**Volume per atom and density of crystals of two elements**

Calculations with MS2 in GPAW were carried out for 7 crystals of two elements. The table lists the resulting volume per atom and density.

```
crystal,structure,volume per atom (Å³),density (g/cm³)
SrS,rock salt,27.43,3.622
LaAg2,P6/mmm,23.94,8.200
ScPt,CsCl type,17.61,11.319
RuSi2,fluorite,15.07,5.774
RuGe,CsCl type,13.50,10.686
TiC,rock salt,10.12,4.910
Si3N4,Fd-3m,8.32,4.000
```

No clear relation between the density and the volume per atom was found in this table. Each density was computed from the mean atomic mass (u) and the volume per atom (Å³). Their ratio, multiplied by 1.6605, gave the density in g/cm³.